# Exercise: elastic constant C13, density and volume per atom across crystals of three elements

In this exercise we work with 16 crystals of three elements, whose elastic constant C13, density and volume per atom were computed at the MACE-MPA-0 level in MACE 0.3.16.

```
crystal    structure  C13 (GPa)  density (g/cm³)  volume per atom (Å³)
Cd2TeS           R3m       27.0              5.1                31.287
TaNbCo4         R-3m      183.2             11.0                12.766
Sr3Ga2Se6     I4/mmm       26.4              4.7                27.913
Ti4NiRh5      P4/mmm      134.9              8.7                14.591
ThHfPd6     P6_3/mmc      115.6             12.5                17.463
Sc2Se2S        P-6m2        3.5              3.7                25.451
Ni3Si2Ge        Pmm2      119.3              7.0                12.076
CaBeO2         I-42d       89.0              3.2                10.448
ZrTi4N5         R-3m      169.6              5.8                10.088
Ga3Sb2P        I-4m2       45.6              5.1                26.491
RuMo2Si6       P-3m1       99.1              5.7                14.872
Al4Pt3Rh          R3      132.3             11.4                14.489
Mg4MnO5         R-3m       65.8              3.8                10.109
CoRe6Mo        P-6m2      226.5             18.1                14.575
Fe5Co4Pt      P4/mmm      190.1              9.7                12.163
ScCoO3          R-3c       69.3              5.0                10.063
```

At the top of the range stands CoRe6Mo, with an elastic constant C13 of 226.5 GPa. At the bottom stands Sc2Se2S, with 3.5 GPa. If the rows are compared pairwise, the one with the higher elastic constant C13 usually also has the higher density. CaBeO2 runs against this trend. Its elastic constant C13 is higher than that of Cd2TeS (89.0 GPa against 27.0 GPa), yet its density is lower (3.2 g/cm³ against 5.1 g/cm³). ZrTi4N5 and ThHfPd6 do not follow the tendency either. Here ZrTi4N5 has the higher elastic constant C13, at 169.6 GPa against 115.6 GPa for ThHfPd6, while its density is lower, with 5.8 g/cm³ against 12.5 g/cm³. Splitting the table helps. For the 4 crystals that contain cobalt, the mean elastic constant C13 is 167.3 GPa, and for the remaining ones it is 85.7 GPa.